### Calculated defect formation energy and maximum shift of a host atom of nickel vacancies

Here are 11 nickel vacancies with their defect formation energy and maximum shift of a host atom. Every value comes from an r2SCAN calculation run in the unnamed plane-wave code.

\begin{tabular}{lrrrr}
\hline
crystal & crystal structure & defect & defect formation energy (eV) & max. shift of a host atom (Å) \\
\hline
MnZnNi6 & P4/mmm & Ni vacancy (site 1 of 2), cell of 31 atoms & 1.7 & 0.06 \\
Co3Ni3P4 & Pmm2 & Ni vacancy (11-fold site), cell of 29 atoms & 1.2 & 0.06 \\
KNi2Se2 & I4/mmm & Ni vacancy, cell of 24 atoms & 0.1 & 0.07 \\
CoNi3Si8 & P4/mmm & Ni vacancy (site 1 of 2), cell of 47 atoms & 2.7 & 0.14 \\
TiNi5 & F-43m & Ni vacancy (6-fold site), cell of 23 atoms & 1.4 & 0.16 \\
Ni2Cu7 & P-31m & Ni vacancy, cell of 26 atoms & 1.2 & 0.04 \\
NiS & NiAs type & Ni vacancy, cell of 35 atoms & 0.1 & 0.16 \\
Ni2Si3 & P6\_3/mmc & Ni vacancy, cell of 39 atoms & 1.3 & 0.24 \\
Ni & R-3m & Ni vacancy (site 1 of 2), cell of 26 atoms & 1.4 & 0.03 \\
Mn3Co2Ni7 & P2/m & Ni vacancy (site 2 of 5), cell of 23 atoms & 2.0 & 0.07 \\
MgNi4S8 & R-3m & Ni vacancy (site 2 of 2), cell of 25 atoms & 2.2 & 0.12 \\
\hline
\end{tabular}

Whatever the defect formation energy, the maximum shift of a host atom seems to go its own way in this table. Of all the crystals here, the Ni vacancy in Ni2Si3 has the largest maximum shift of a host atom (0.24 Å) and the Ni vacancy in Ni the smallest (0.03 Å).

The defect energies are for neutral defects, with atoms exchanged with the pure elements.